We calculated the net spin moment per atom, mean nearest-neighbour distance and density of 6 crystals of space group Pmm2 with LDA in SIESTA and list the results below.

| crystal | net moment per atom (μB) | mean nearest-neighbour distance (Å) | density (g/cm³) |
|---|---|---|---|
| TiTlSeO | 0.000 | 2.2462 | 6.707 |
| InCo3Au3Sn | 0.548 | 2.4935 | 12.737 |
| RbTiSeO | 0.249 | 2.2445 | 3.987 |
| Ba2TiRuO6 | 0.000 | 2.1249 | 7.046 |
| CsTiSeO | 0.203 | 2.2717 | 4.588 |
| FeNi | 1.512 | 2.4266 | 9.141 |

Ordered by net spin moment per atom, the crystals fall roughly into the same order of mean nearest-neighbour distance. One departure from this trend concerns RbTiSeO and TiTlSeO. Although the net spin moment per atom of RbTiSeO is larger (0.249 μB versus 0.000 μB), its mean nearest-neighbour distance is smaller (2.2445 Å versus 2.2462 Å). Among these crystals, the mean nearest-neighbour distance is largest for InCo3Au3Sn (2.4935 Å) and smallest for Ba2TiRuO6 (2.1249 Å).

Densities from LDA are usually slightly too high, as its volumes are slightly smaller than measured. Calculations of this kind do not show whether all of these crystals can be made, and some of them exist only on paper.